## Comparing outward shift of the neighbours and maximum shift of a host atom in rhodium vacancies

Each row is one of 7 rhodium vacancies, with its outward shift of the neighbours and maximum shift of a host atom as calculated with MACE-MPA-0 in MACE.

| crystal | crystal structure | defect | mean outward shift of neighbours (Å) | max. shift of a host atom (Å) |
|---|---|---|---|---|
| RhB | NiAs type | Rh vacancy, cell of 31 atoms | 0.071 | 0.25 |
| MgZnRh4O8 | F-43m | Rh vacancy, cell of 27 atoms | 0.157 | 0.20 |
| Rh3IrO8 | C2/m | Rh vacancy (site 2 of 2), cell of 23 atoms | 0.153 | 0.19 |
| LaRh3B2 | P6/mmm | Rh vacancy, cell of 35 atoms | 0.019 | 0.10 |
| Al4NiRhRu2 | Pmm2 | Rh vacancy, cell of 31 atoms | −0.028 | 0.08 |
| Al3NiPtRh | P4mm | Rh vacancy, cell of 23 atoms | −0.064 | 0.07 |
| ScRh | CsCl type | Rh vacancy, cell of 31 atoms | −0.024 | 0.02 |

There's a trend here: go to a larger maximum shift of a host atom and the outward shift of the neighbours tends to be larger too. Not every pair fits. With 0.25 Å, the Rh vacancy in RhB has a larger maximum shift of a host atom than the Rh vacancy in MgZnRh4O8 (0.20 Å), and still its outward shift of the neighbours of 0.071 Å is smaller than that of the Rh vacancy in MgZnRh4O8, 0.157 Å. Of all the crystals here, the Rh vacancy in RhB gives the largest maximum shift of a host atom, 0.25 Å, and the Rh vacancy in ScRh the smallest maximum shift of a host atom, 0.02 Å.